Change in volume per atom and distance to the site's neighbours across selenium-doped crystals that contain nitrogen

Below are change in volume per atom and distance to the site's neighbours of 9 selenium-doped crystals that contain nitrogen, calculated with PBE using Quantum ESPRESSO.

| crystal | crystal structure | defect | change in volume (%) | mean distance to neighbours (Å) |
|---|---|---|---|---|
| AlIn5N6 | R3 | Se-doped, cell of 24 atoms | 6.84 | 2.586 |
| GaInN2 | R3m | Se-doped, cell of 28 atoms | 5.82 | 2.497 |
| GaN | zinc blende | Se-doped, cell of 32 atoms | 5.75 | 2.390 |
| YIn3N4 | Pm-3m | Se-doped, cell of 32 atoms | 5.72 | 2.643 |
| TiN | rock salt | Se-doped, cell of 32 atoms | 5.35 | 2.390 |
| YSc2In2N5 | Cm | Se-doped, cell of 30 atoms | 4.91 | 2.600 |
| ZrNbN2 | P-3m1 | Se-doped, cell of 32 atoms | 4.37 | 2.454 |
| InN | wurtzite | Se-doped, cell of 36 atoms | 4.04 | 2.605 |
| Al2PN | R-3m | Se-doped, cell of 28 atoms | 2.12 | 2.549 |

The 5 crystals that contain indium have a mean distance to the site's neighbours of 2.586 Å, the others 2.446 Å. The change in volume per atom says little about the distance to the site's neighbours here.